### Crystals of two elements compared by mean nearest-neighbour distance and maximum zone-centre phonon frequency without LO shift

We calculated the mean nearest-neighbour distance and maximum zone-centre phonon frequency without LO shift of 6 crystals of two elements with PBE+D3(BJ), using CP2K, and collect the values below. The mean atomic mass column is computed from the chemical formula alone.

```
crystal,mean nearest-neighbour distance (Å),"max. phonon at Γ, no LO shift (cm⁻¹)",mean atomic mass (u)
CdAu (CsCl type),2.8878,126.64,154.69
HgS2 (Pa-3),2.2948,477.47,88.24
SnO2 (rutile),2.0871,705.16,50.24
SrSi2 (P6/mmm),2.6563,419.00,47.93
TeO3 (R-3c),2.0129,649.57,43.90
Li2Se (antifluorite),2.5465,386.30,30.95
```

At the top of the mean nearest-neighbour distance range stands CdAu with 2.8878 Å. At the bottom stands TeO3 with 2.0129 Å. Crystals with a larger mean nearest-neighbour distance mostly have a lower maximum zone-centre phonon frequency without LO shift. Compare SnO2 and TeO3: the mean nearest-neighbour distance is 2.0871 Å for SnO2 and 2.0129 Å for TeO3, while the maximum zone-centre phonon frequency without LO shift is 705.16 cm⁻¹ and 649.57 cm⁻¹. Against the tendency, the maximum zone-centre phonon frequency without LO shift of SnO2 is higher.